Calculations with MS2 in GPAW 26.7.0 supply the band gaps of the 15 crystals of three elements shown below. These calculations start from structures that had been relaxed with PBEsol. The mean atomic mass given in the table is determined by the composition alone and does not derive from the calculations.

```
crystal          structure  band gap (eV)  mean atomic mass (u)
NbV2B6                R-3m           0.00                    29
TiGeO4                Cmmm           1.68                    31
HfTi3B8             P6/mmm           0.00                    34
LuAl3O6                 R3           5.45                    35
AlInO3                  R3           2.90                    38
AlGaS3                  Cm           1.78                    39
AlCuS2            P6_3/mmc           1.69                    39
Cu2ClF              P4/mmm           0.00                    45
SrSb2O6              P-31m           3.43                    47
AlBiO3    cubic perovskite           1.70                    57
NbVNi6                C2/m           0.00                    62
Al4Sb3As             P-43m           1.23                    69
Nb6AlP                Pm-3           0.00                    77
HfPbO3    cubic perovskite           2.45                    87
BaPd2As2            I4/mmm           0.00                   100
```

The mean atomic mass and the band gap do not appear to be related in any systematic way here. Of the crystals listed, 6 contain oxygen. Their mean band gap is 2.94 eV, compared with 0.52 eV for the others.